### Table of formation energy and volume per atom for crystals that contain lutetium

The table holds calculated formation energy and volume per atom. It covers 17 crystals that contain lutetium. The method is MACE-MPA-0, and the program is MACE. The column of mean atomic mass comes from the chemical formula alone.

\begin{tabular}{lrrrr}
\hline
crystal & structure & formation energy (eV/atom) & volume per atom (Å³) & mean atomic mass (u) \\
\hline
Lu2BiN & P4/nmm & -1.30 & 22.076 & 143.23 \\
Lu3AlN & Pm-3m & -0.99 & 19.994 & 113.18 \\
LuAlO3 & Cm & -3.31 & 11.958 & 49.99 \\
LuYO3 & Pnma & -3.72 & 13.614 & 62.37 \\
KLuHf2O6 & Pmm2 & -3.36 & 14.081 & 66.70 \\
LuTaGe2O6 & Fm-3m & -2.11 & 14.034 & 59.72 \\
Lu6TaNbO14 & C2/m & -3.54 & 12.694 & 70.35 \\
LuAlBi2O6 & P4/mmm & -2.10 & 13.141 & 71.59 \\
LuTaSi2O8 & I-4 & -3.09 & 9.994 & 45.01 \\
La5LuO9 & R3 & -3.60 & 15.947 & 67.57 \\
LuY & P-6m2 & 0.01 & 30.661 & 131.94 \\
LuGaO3 & cubic perovskite & -2.48 & 10.969 & 58.54 \\
La3LuO6 & P3m1 & -3.59 & 15.565 & 68.77 \\
LuY & P-3m1 & 0.01 & 30.637 & 131.94 \\
LuTe & WC type & -1.17 & 27.720 & 151.28 \\
LuScAl2O6 & I-42m & -3.33 & 9.737 & 36.99 \\
LuInO3 & I4/mcm & -2.35 & 13.293 & 67.56 \\
\hline
\end{tabular}

The volume per atom ranges from 9.737 Å³ for LuScAl2O6 to 30.661 Å³ for LuY (P-6m2). A higher mean atomic mass tends to go with a larger volume per atom. Compare Lu6TaNbO14 with KLuHf2O6. The mean atomic mass of Lu6TaNbO14, 70.35 u, is higher than the 66.70 u of KLuHf2O6. The volume per atom of Lu6TaNbO14, 12.694 Å³, is smaller than the 14.081 Å³ of KLuHf2O6. This goes against the tendency. The 12 crystals that contain oxygen have a mean volume per atom of 12.919 Å³. The others have a mean of 26.218 Å³.